# Films that contain oxygen: electron affinity, ionisation energy and minimum direct gap

For 9 films that contain oxygen, we calculated electron affinity, ionisation energy and minimum direct gap with PBEsol, using VASP 6.6.1. The results are given in the following table. These calculations start from structures that had previously been relaxed with PBE.

```
crystal,crystal structure,film,electron affinity (eV),ionisation energy (eV),minimum direct gap (eV)
NaAlO2(010),Pna2_1,3.5 Å,2.779,5.4,2.6
LiSiNO(100),Pca2_1,5.2 Å,2.462,5.9,3.4
K2Si2Pb2O7(10-10),P-3,5.0 Å,1.569,4.8,3.2
LaYO3(11-20),P3m1,7.6 Å,1.336,4.2,3.2
CaTiTeO2(11-20),P3m1,3.7 Å,3.167,4.8,1.7
BiVO4(110),I4_1/amd,10.5 Å,5.214,7.7,2.5
ZrHfO4(010),Pmmn,3.6 Å,2.627,6.3,3.7
HfAl2PbO6(11-20),P-3m1,7.0 Å,2.987,4.7,1.7
Si2SnO6(001),C2/c,5.1 Å,5.150,6.9,1.9
```

When the crystals are compared pairwise, the one with the larger electron affinity mostly has the smaller minimum direct gap. Not every pair follows the rule. For BiVO4(110) the electron affinity is 5.214 eV and for HfAl2PbO6(11-20) it is 2.987 eV, yet the minimum direct gap of BiVO4(110) (2.5 eV) is larger than that of HfAl2PbO6(11-20) (1.7 eV).